The table below lists the effective hole mass and ionisation energy of 6 sheets that contain sulfur, as calculated with PBE in CP2K 2026.2. All structures were relaxed beforehand with LDA, and these geometries were kept for the present calculations.

| crystal | hole mass (mₑ) | ionisation energy (eV) |
|---|---|---|
| Sb8TeSe6S5 | 0.59 | 5.2 |
| Zr2Se3S | 0.17 | 5.6 |
| ZrSeS | 0.20 | 5.9 |
| HfSeS | 0.20 | 5.9 |
| Sn2Se3S | 0.37 | 6.1 |
| SnSeS | 0.44 | 6.1 |

For the crystals listed here, the ionisation energy and the effective hole mass appear to be unrelated.